The following table holds calculated values of the elastic constant C44 and elastic constant C11 for 12 crystals that contain germanium. The calculations were done with PET-MAD-S 1.6 in UPET 0.3.1.

```
crystal	structure	C44 (GPa)	C11 (GPa)
Ge3N4	I-43d	161.9	288.4
HfGe2SnO8	I-4	58.0	414.8
GaPt6SiGe	P-6	53.5	234.9
Zr4Ge3Sn	P3m1	46.0	99.9
YPdGe	half-Heusler	27.6	139.5
SiGe4Pb3	P-43m	27.5	71.6
Sr6GeSN2	P4/mmm	20.4	97.2
LiTlGeF6	F-43m	20.1	36.0
GePbP2	I-42d	18.0	111.0
Y3GeF5	P-62m	11.4	114.0
InAu3Ge4	P-3m1	7.8	85.8
CsNaGeH6	F-43m	6.7	22.8
```

A tendency can be seen for the elastic constant C44 to be higher where the elastic constant C11 is higher. An exception is seen with Y3GeF5 and SiGe4Pb3: Y3GeF5 has the higher elastic constant C11 (114.0 GPa against 71.6 GPa), yet its elastic constant C44 (11.4 GPa) is lower than that of SiGe4Pb3 (27.5 GPa).